The table contains 7 crystals of two elements together with their formation energy, effective electron mass and volume per atom, which were calculated with SCAN in VASP 6.6.1. The mean atomic mass in the table was not a result of the calculations but followed directly from the formula of each crystal.

| crystal | structure | formation energy (eV/atom) | electron mass (mₑ) | mean atomic mass (u) | volume per atom (Å³) |
|---|---|---|---|---|---|
| MgSe | rock salt | −1.4298 | 0.3 | 51.64 | 20.3 |
| Si13Sn | R3 | 0.0418 | 0.3 | 34.56 | 20.8 |
| HfO2 | P4_2/nmc | −3.8792 | 0.9 | 70.16 | 10.9 |
| Sc2O3 | Pbcn | −3.8693 | 1.4 | 27.58 | 11.3 |
| Si5C7 | P1 | 0.7441 | 0.5 | 18.71 | 9.2 |
| In2O3 | Pbcn | −1.8327 | 0.2 | 55.53 | 12.3 |
| HfO2 | Pca2_1 | −3.9044 | 2.0 | 70.16 | 10.9 |

The formation energy ranged from −3.9044 eV/atom for HfO2 (Pca2_1) to 0.7441 eV/atom for Si5C7. When the crystals were compared, those with a higher formation energy mostly had a lower mean atomic mass. An exception to this was MgSe: its formation energy (−1.4298 eV/atom) was higher than that of Sc2O3 (−3.8693 eV/atom), but its mean atomic mass (51.64 u) was higher than that of Sc2O3 (27.58 u).